Electron affinity, ionisation energy and band gap of films that contain oxygen

Listed below are 10 films that contain oxygen together with their electron affinity, ionisation energy and band gap. The values come from PBE calculations performed in VASP.

\begin{tabular}{lrrrrr}
\hline
crystal & crystal structure & film & electron affinity (eV) & ionisation energy (eV) & band gap (eV) \\
\hline
LiNbO3(10-11) & R-3 & 8.7 Å & 3.669 & 7.32 & 3.652 \\
Li2Nb2SeO5(10-11) & – & 9 Å, Se at the surface & 4.535 & 6.64 & 2.104 \\
LiAlO2(001) & P4\_12\_12 & 6.3 Å & 2.516 & 6.32 & 3.804 \\
HfO2(100) & I4\_1/amd & 8.0 Å & 2.491 & 6.71 & 4.220 \\
ZrTiO4(100) & – & 8 Å, O at the surface & 3.886 & 6.81 & 2.925 \\
HfTiO4(001) & P2/c & 10.3 Å & 3.841 & 6.09 & 2.246 \\
SiO2(0001) & P3\_221 & 11.0 Å & 4.717 & 8.36 & 3.644 \\
TiO2(100) & Pbcn & 4.6 Å & 4.845 & 7.91 & 3.062 \\
ZnAlInO4(11-20) & R3m & 6.6 Å & 4.505 & 6.23 & 1.727 \\
GeO2(001) & rutile & 7.3 Å & 6.600 & 7.07 & 0.465 \\
\hline
\end{tabular}

Crystals with a larger band gap tend to have a smaller electron affinity, although the trend is not without exceptions. The trend does not hold for SiO2(0001) and HfTiO4(001). Although the band gap of SiO2(0001) is larger (3.644 eV compared with 2.246 eV), its electron affinity of 4.717 eV is larger than the 3.841 eV of HfTiO4(001).